The table lists mean nearest-neighbour distance and bulk modulus for 10 crystals that contain bismuth, all calculated at the PBE+D3(BJ) level with GPAW.

<table>
<tr><th>crystal</th><th>structure</th><th>mean nearest-neighbour distance (Å)</th><th>bulk modulus (GPa)</th></tr>
<tr><td>BiSbTeSe2</td><td>R3m</td><td>2.90</td><td>40</td></tr>
<tr><td>CaMg2Bi2</td><td>P-3m1</td><td>2.98</td><td>40</td></tr>
<tr><td>BiSbTe3</td><td>R3m</td><td>3.06</td><td>38</td></tr>
<tr><td>Bi2Se3</td><td>R-3m</td><td>2.90</td><td>40</td></tr>
<tr><td>BiAsTe2Se</td><td>R3m</td><td>2.92</td><td>42</td></tr>
<tr><td>Al2BiSb</td><td>P4mm</td><td>2.79</td><td>31</td></tr>
<tr><td>Tl2BiSb</td><td>P4/mmm</td><td>3.34</td><td>44</td></tr>
<tr><td>BiSbTe2Se</td><td>R3m</td><td>2.99</td><td>40</td></tr>
<tr><td>BiTe</td><td>P-3m1</td><td>3.10</td><td>40</td></tr>
<tr><td>BiSe3</td><td>P4/mmm</td><td>2.75</td><td>65</td></tr>
</table>

At 65 GPa, the bulk modulus of BiSe3 is the highest in the set, while Al2BiSb sits at the bottom with 31 GPa. The mean nearest-neighbour distance and the bulk modulus do not follow each other in any clear way here.